Table of effective electron mass and band gap for crystals that contain oxygen

In this experiment the effective electron mass and band gap of 18 crystals that contain oxygen were computed with PBE, and CP2K 2026.2 was used for all runs. The table collects the results. All calculations start from structures that were relaxed earlier with r2SCAN.

```
crystal             electron mass (mₑ)  band gap (eV)
Na3VO4 (I-42m)                     2.3           3.93
ZrHfNbAlO8 (I-4)                   1.4           2.97
ZrSi3O8 (Fmm2)                     1.0           5.03
TiO2 (Fd-3m)                       0.9           3.30
HfGeO4 (P6_3mc)                    0.7           4.63
Si2SnO6 (C222)                     0.6           3.51
BaHf2PbO6 (P4/mmm)                 0.6           3.53
SiCO4 (P2_1)                       0.6           6.60
NbBiO4 (Cmmm)                      0.5           1.37
LaLuMgO4 (I4mm)                    0.5           2.88
Sr2TiPbO6 (Amm2)                   0.5           1.14
TaPb2BiO6 (C2/m)                   0.4           1.71
SrMgZrSnO6 (I-4)                   0.4           3.29
Ba2ZrPbO6 (Fm-3m)                  0.4           2.28
MgSiSnO5 (Amm2)                    0.4           2.47
MgGeSnO5 (Amm2)                    0.3           2.03
La2TaAlO7 (Cmmm)                   0.3           0.67
Ga2O3 (C2/m)                       0.2           2.31
```

In the band gap column, the top value is found for SiCO4 and the bottom value for La2TaAlO7, 6.60 eV and 0.67 eV respectively. The effective electron mass and the band gap move mostly in the same direction: a larger effective electron mass usually goes with a larger band gap. The tendency does not hold for ZrHfNbAlO8 compared with SiCO4. With 1.4 mₑ its effective electron mass is larger than the 0.6 mₑ of SiCO4, while its band gap of 2.97 eV is smaller than 6.60 eV. The tendency is broken by Sr2TiPbO6 and Ga2O3 as well. Here the larger effective electron mass belongs to Sr2TiPbO6, 0.5 mₑ as opposed to 0.2 mₑ, whereas the band gap is smaller for Sr2TiPbO6 (1.14 eV) than for Ga2O3 (2.31 eV). Averaged over the 4 crystals that contain silicon, the band gap is 4.40 eV, and over the remaining ones it is 2.57 eV.